Table 1 gives calculated values of Fermi velocity and density of states at the Fermi level for 15 crystals of three elements. The calculations used PBEsol and were run in VASP 6.6.1. The mean atomic mass is included for reference. It is obtained from the formula rather than computed.

```
crystal	mean Fermi velocity (×10⁵ m/s)	mean atomic mass (u)	DOS at the Fermi level (states/eV per atom)
ErVC2 (R-3m)	1.009	61	1.758
HfNbNi2 (P4/mmm)	3.459	97	1.039
Mn2FeNi (P4/mmm)	2.387	56	0.987
MgCoTe2 (P-4m2)	3.088	85	0.968
VNiAg (Imm2)	3.085	73	0.744
TiPdGe2 (Pmm2)	3.638	75	0.626
BaZrSi2 (Amm2)	3.226	71	0.624
CaZrSi2 (Amm2)	4.108	47	0.471
TiNbGe2 (Amm2)	5.609	72	0.457
Al2BiP (R-3m)	9.906	73	0.407
AgHg2N (P4/mmm)	6.522	131	0.377
ZrWC2 (P4/mmm)	7.473	75	0.361
Ga2CS (R-3m)	6.496	46	0.316
Zn2AsI (P-6m2)	5.899	83	0.202
LuNbC2 (R-3m)	5.256	73	0.167
```

Where the Fermi velocity is higher, the density of states at the Fermi level is usually lower. Al2BiP runs against this tendency when compared with LuNbC2. Its Fermi velocity is higher, with 9.906 ×10⁵ m/s as opposed to 5.256 ×10⁵ m/s. Its density of states at the Fermi level, however, is higher, with 0.407 states/eV per atom as opposed to 0.167 states/eV per atom. Of the crystals listed, ErVC2 has the highest density of states at the Fermi level, at 1.758 states/eV per atom. The lowest density of states at the Fermi level belongs to LuNbC2, at 0.167 states/eV per atom.